Calculated Poisson's ratio, transverse speed of sound, minimum optical phonon frequency and longitudinal speed of sound of crystals of space group Cmmm

For each of 12 crystals of space group Cmmm, the Poisson's ratio, transverse speed of sound, minimum optical phonon frequency and longitudinal speed of sound were calculated using SevenNet-0 as implemented in SevenNet 0.13.0, and the results are collected in the following table.

| crystal | Poisson's ratio | transverse speed of sound (km/s) | min. optical phonon at Γ (cm⁻¹) | longitudinal speed of sound (km/s) |
|---|---|---|---|---|
| Ni2PtRu3 | 0.4137 | 1.8 | 13.69 | 4.74 |
| ZrHf3N4 | 0.3470 | 2.8 | -43.77 | 5.78 |
| FePb3S4 | 0.3314 | 1.8 | -98.34 | 3.51 |
| YTaO4 | 0.3301 | 3.1 | -51.09 | 6.06 |
| Fe2Ni2PdPt3 | 0.3258 | 2.1 | 43.50 | 4.16 |
| Na2YS2F | 0.3194 | 2.8 | 62.81 | 5.48 |
| GePbO4 | 0.3122 | 2.8 | 107.82 | 5.33 |
| Na2YSe2F | 0.2934 | 2.6 | 40.65 | 4.77 |
| Na2YTe2F | 0.2779 | 2.0 | -109.64 | 3.66 |
| Fe2NiPt | 0.2776 | 2.2 | 41.03 | 3.96 |
| TiGe2SnO8 | 0.2715 | 4.2 | 130.07 | 7.57 |
| Cr2SO9 | 0.2039 | 5.2 | -616.05 | 8.45 |

The minimum optical phonon frequency ranges from -616.05 cm⁻¹ for Cr2SO9 to 130.07 cm⁻¹ for TiGe2SnO8. The transverse speed of sound and the minimum optical phonon frequency do not appear to be correlated in any obvious way for these crystals. Averaged over the 3 crystals that contain sulfur, the minimum optical phonon frequency is -217.19 cm⁻¹. For the other crystals the average is 19.14 cm⁻¹. Any negative phonon frequency in the table should be read as an imaginary one, indicating that the structure is not stable as given.